Data set: volume per atom, lattice parameter c, density and lattice parameter b of crystals of space group Imma that contain zinc

The table below collects the volume per atom, lattice parameter c, density and lattice parameter b for 6 crystals of space group Imma that contain zinc. Every value comes from a PET-MAD-S 1.6 calculation carried out in UPET.

```
crystal   volume per atom (Å³)   c (Å)  density (g/cm³)  b (Å)
ZnCuAu                  15.523  7.0632             11.6   5.53
LaZn2                   22.021  7.4338              6.8   7.69
BaZn2                   27.810  9.4604              5.3   7.77
ZnCdSnO4                12.763  9.0515              6.7   6.40
CaZn2                   20.545  7.4173              4.6   7.33
MgZnCu                  14.764  7.0439              5.7   5.03
```

Among the crystals listed, the largest lattice parameter c belongs to BaZn2 (9.4604 Å) and the smallest lattice parameter c to MgZnCu (7.0439 Å). The lattice parameters c and lattice parameters b in the table broadly rise together, so that a crystal with a larger lattice parameter c usually also has a larger lattice parameter b. Set against LaZn2, ZnCdSnO4 breaks the pattern: with 9.0515 Å its lattice parameter c is larger than the 7.4338 Å of LaZn2, but with 6.40 Å its lattice parameter b is smaller than the 7.69 Å of LaZn2.